This data set lists the elastic constant C11 and shear modulus of 13 crystals of space group R3m. All values were calculated with r2SCAN+rVV10 in the unnamed plane-wave code.

```
crystal	C11 (GPa)	shear modulus (GPa)
ZrTiSn2O6	243.7	45.2
AlGaSbAs	125.2	39.1
GeTe	100.8	28.6
BN	933.7	101.9
Cs2TiBr3Cl3	28.1	8.3
Mo2TeSeS2	192.7	34.8
MoTeS	174.8	33.2
ReTeS	115.5	19.5
ZrTiSnPbO6	246.5	47.6
BP	413.4	46.5
Bi5Sb3	86.4	20.2
Sb2Te2S	67.4	12.8
MoSeS	208.3	36.1
```

BN has the highest elastic constant C11 of all entries, at 933.7 GPa. At the other end is Cs2TiBr3Cl3, with 28.1 GPa. There is a broad tendency for a higher shear modulus to go with a higher elastic constant C11. AlGaSbAs and Mo2TeSeS2 go against this tendency. The shear modulus of AlGaSbAs is higher (39.1 GPa compared with 34.8 GPa), but its elastic constant C11, at 125.2 GPa, is lower than the 192.7 GPa of Mo2TeSeS2.